## Band gaps for crystals that contain chlorine

We calculated band gaps for 9 crystals that contain chlorine. The method was r2SCAN+D3(BJ). The program was GPAW. The results are listed below. The structures used here come from an earlier relaxation with PBE+D3(BJ). The mean atomic mass is not a result of the calculations. It follows from the formula.

```json
[
  {"crystal": "BeBrCl (Ima2)", "mean atomic mass (u)": 41.5, "band gap (eV)": 6.404},
  {"crystal": "CuCl2 (C2/m)", "mean atomic mass (u)": 44.8, "band gap (eV)": 0.664},
  {"crystal": "ZnCl2 (I-42d)", "mean atomic mass (u)": 45.4, "band gap (eV)": 4.582},
  {"crystal": "CuSbCl4 (C2/m)", "mean atomic mass (u)": 54.5, "band gap (eV)": 0.777},
  {"crystal": "BeCl2 (Ibam)", "mean atomic mass (u)": 26.6, "band gap (eV)": 7.112},
  {"crystal": "MgZnCl4 (C2/m)", "mean atomic mass (u)": 38.6, "band gap (eV)": 5.085},
  {"crystal": "Mg2ZnCl6 (C2/m)", "mean atomic mass (u)": 36.3, "band gap (eV)": 5.361},
  {"crystal": "Al2PCl (Pmn2_1)", "mean atomic mass (u)": 30.1, "band gap (eV)": 0.960},
  {"crystal": "CuSbPCl (P3m1)", "mean atomic mass (u)": 62.9, "band gap (eV)": 0.578}
]
```

The band gap ranges from 0.578 eV for CuSbPCl to 7.112 eV for BeCl2. A higher mean atomic mass tends to go with a smaller band gap. BeBrCl and Al2PCl are one exception to this. The mean atomic mass of BeBrCl is higher (41.5 u against 30.1 u). Its band gap is larger (6.404 eV against 0.960 eV). The mean band gap is 0.673 eV for the 3 crystals that contain copper. For the remaining crystals it is 4.917 eV. CuCl2 and ZnCl2 share almost the same mean atomic mass: 44.8 u against 45.4 u. Their band gap differs clearly: 0.664 eV against 4.582 eV.